### The mean nearest-neighbour distance and surface energy of films with (11-20) faces

For a first look at films with (11-20) faces, the table shows the mean nearest-neighbour distance and surface energy of 13 of them, as calculated with PET-MAD-S 1.6 in UPET 0.3.1.

```
crystal           crystal structure   film  mean nearest-neighbour distance (Å)  surface energy (J/m²)
SnPbTeS(11-20)                  R3m  8.8 Å                                2.744                   0.18
Ca2P(11-20)                    R-3m  6.2 Å                                2.725                   0.82
GaInSb2(11-20)                  R3m  6.7 Å                                2.689                   0.50
CdHgTeSe(11-20)                P3m1  6.8 Å                                2.669                   0.24
Cd2TeSe(11-20)                 P3m1  6.8 Å                                2.655                   0.29
Al3Ga2Sb5(11-20)                R3m  8.7 Å                                2.650                   0.63
Al4CuRu(11-20)                 R-3m  6.2 Å                                2.445                   1.43
InCuSe2(11-20)                 P3m1  4.1 Å                                2.428                   0.31
MgCdS2(11-20)                  P3m1  6.2 Å                                2.419                   0.56
TiP(11-20)                 P6_3/mmc  5.2 Å                                2.374                   1.85
ZrMoN2(11-20)                 P-6m2  7.3 Å                                2.121                   2.38
Si2GeC(11-20)                   R3m  6.7 Å                                1.987                   0.71
HfSiC2(11-20)                P6_3mc  8.3 Å                                1.912                   1.48
```

The surface energy runs from 0.18 J/m² for SnPbTeS(11-20) up to 2.38 J/m² for ZrMoN2(11-20). As a general tendency, the mean nearest-neighbour distance is smaller where the surface energy is higher. The trend is not followed by Ca2P(11-20) and InCuSe2(11-20). The surface energy of Ca2P(11-20) is higher (0.82 J/m², against 0.31 J/m² for InCuSe2(11-20)), while the mean nearest-neighbour distance of Ca2P(11-20), at 2.725 Å, is larger than the 2.428 Å of InCuSe2(11-20). Averaged over the 3 crystals that contain tellurium, the surface energy is 0.24 J/m². Over all the others, it is 1.07 J/m².